Calculations with SevenNet-l3i5 in SevenNet provide the mean nearest-neighbour distance and surface energy of the 9 films with (11-20) faces that contain iridium gathered in the table below.

| crystal | crystal structure | film | mean nearest-neighbour distance (Å) | surface energy (J/m²) |
|---|---|---|---|---|
| CoIrSi4(11-20) | R-3m | 5.8 Å | 2.33 | 1.35 |
| NiIrSi4(11-20) | R-3m | 7.8 Å | 2.36 | 1.16 |
| CoIr(11-20) | R-3m | 8.0 Å | 2.45 | 3.21 |
| IrRu(11-20) | R-3m | 4.0 Å | 2.46 | 3.00 |
| Mn2CoIrGe2(11-20) | P-6m2 | 4.1 Å | 2.49 | 1.52 |
| Al3CuIr(11-20) | P3m1 | 8.4 Å | 2.49 | 1.37 |
| Al3Ir(11-20) | R-3m | 7.2 Å | 2.52 | 1.20 |
| LiIr(11-20) | WC type | 7.9 Å | 2.57 | 1.95 |
| Ir(11-20) | hcp | 8.3 Å | 2.64 | 2.52 |

Of the crystals listed, Ir(11-20) has the largest mean nearest-neighbour distance, 2.64 Å, and CoIrSi4(11-20) the smallest, at 2.33 Å. The mean nearest-neighbour distance and the surface energy of these crystals do not appear to be related in any clear way.